Point defects in crystals that contain tin and their maximum gap near the Fermi level and distance to the site's neighbours

The table below lists maximum gap near the Fermi level and distance to the site's neighbours for 12 point defects in crystals that contain tin. All values are calculated, using PBEsol in the unnamed plane-wave code.

| crystal | crystal structure | defect | max. gap near the Fermi level (eV) | mean distance to neighbours (Å) |
|---|---|---|---|---|
| ZrPtSnSe6 | – | In-doped, sheet, cell of 36 atoms | 0.8 | 2.75 |
| Nb2FePtSn2 | I-42d | P-doped, cell of 24 atoms | 0.6 | 2.76 |
| IrSnSe | P2_1/c | Bi-doped, cell of 36 atoms | 0.5 | 2.73 |
| Sn2O3 | – | Bi-doped, sheet, cell of 30 atoms | 2.1 | 2.33 |
| ZnSnO3 | R-3 | 7.14% Ta | 1.5 | 2.01 |
| GeSnO4 | P2/c | N-doped, cell of 24 atoms | 1.2 | 2.04 |
| CdAg2SnSe2S2 | Fmm2 | 12.5% Zn | 0.4 | 2.41 |
| Cu2ZnSnS4 | I-4 | B-doped, cell of 32 atoms | 0.4 | 1.98 |
| HfSnO4 | P-42_1m | Er-doped, cell of 24 atoms | 2.1 | 2.16 |
| ZnSnP2 | I-42d | 10% Te | 0.5 | 2.79 |
| Al2Ga2SnO8 | C2/m | 6.25% Cl | 2.2 | 2.46 |
| SnS2 | Fd-3m | 25% Mg | 0.8 | 2.60 |

Distance to the site's neighbours and maximum gap near the Fermi level don't seem related here. Neither one tells you much about the other. The distance to the site's neighbours is almost equal for ZnSnO3 with 7.14% Ta (2.01 Å) and B-doped Cu2ZnSnS4 (1.98 Å). The maximum gap near the Fermi level is not. It is 1.5 eV for ZnSnO3 with 7.14% Ta and 0.4 eV for B-doped Cu2ZnSnS4.